For 8 films that contain potassium, we calculated the ionisation energy, minimum direct gap and electron affinity with LDA, using CP2K 2026.2, and the results are collected in the table below. The crystal structures used here had been relaxed beforehand with a different method, PBE.

<table>
<tr><th>crystal</th><th>crystal structure</th><th>film</th><th>ionisation energy (eV)</th><th>minimum direct gap (eV)</th><th>electron affinity (eV)</th></tr>
<tr><td>K2NaCl3(110)</td><td>I4/mmm</td><td>6.2 Å</td><td>6.5</td><td>4.627</td><td>1.9</td></tr>
<tr><td>KSbSe2(001)</td><td>P2/c</td><td>12.5 Å</td><td>5.1</td><td>0.967</td><td>4.1</td></tr>
<tr><td>K4ZnP2(11-20)</td><td>R-3m</td><td>11.3 Å</td><td>2.9</td><td>0.490</td><td>2.4</td></tr>
<tr><td>K2Pb2SbP(11-20)</td><td>P3m1</td><td>4.4 Å</td><td>3.8</td><td>0.922</td><td>3.0</td></tr>
<tr><td>K2CdSiSe4(100)</td><td>I-4</td><td>7.5 Å</td><td>5.3</td><td>1.435</td><td>3.9</td></tr>
<tr><td>KLaTi2O6(100)</td><td>I-42m</td><td>8.3 Å</td><td>6.3</td><td>2.156</td><td>4.1</td></tr>
<tr><td>K2NaAlAs2(010)</td><td>Ibam</td><td>22.7 Å</td><td>2.2</td><td>1.024</td><td>1.5</td></tr>
<tr><td>KIO4(001)</td><td>I4_1/a</td><td>9.7 Å</td><td>7.9</td><td>2.634</td><td>5.3</td></tr>
</table>

There is a broad tendency for the minimum direct gap to be larger in crystals whose ionisation energy is higher. The trend does not hold for K2Pb2SbP(11-20) and K2NaAlAs2(010). Although the ionisation energy of K2Pb2SbP(11-20), 3.8 eV, is higher than that of K2NaAlAs2(010), 2.2 eV, its minimum direct gap is smaller, at 0.922 eV against 1.024 eV. Of all the entries, KIO4(001) reaches the highest ionisation energy, 7.9 eV, whereas K2NaAlAs2(010) shows the lowest, 2.2 eV.